## Computed maximum zone-centre phonon frequency without LO shift and volume per atom of crystals of space group P-3m1

Calculated maximum zone-centre phonon frequency without LO shift and volume per atom for 9 crystals of space group P-3m1 are given in the table. The calculations used SevenNet-0 as implemented in SevenNet 0.13.0.

\begin{tabular}{lrr}
\hline
crystal & max. phonon at Γ, no LO shift (cm⁻¹) & volume per atom (Å³) \\
\hline
K2Si2Ge2O7 & 1018 & 15.6 \\
IrRu6 & 244 & 14.1 \\
Sc2GaInO6 & 609 & 12.6 \\
Hf2TiC3 & 645 & 11.8 \\
Zr2MoN3 & 479 & 11.5 \\
Zr2VCN2 & 517 & 11.4 \\
Hf2MoN3 & 501 & 11.2 \\
HfTiN2 & 639 & 10.7 \\
Ti2MoN3 & 485 & 9.8 \\
\hline
\end{tabular}

Of the crystals listed, K2Si2Ge2O7 has the highest maximum zone-centre phonon frequency without LO shift, at 1018 cm⁻¹, while IrRu6 has the lowest, at 244 cm⁻¹. Within this table, knowing the maximum zone-centre phonon frequency without LO shift of a crystal tells one little about its volume per atom. For Ti2MoN3 485 cm⁻¹, Zr2MoN3 479 cm⁻¹, Hf2MoN3 501 cm⁻¹, with one element exchanged down the periodic table, the maximum zone-centre phonon frequency without LO shift is not monotonic.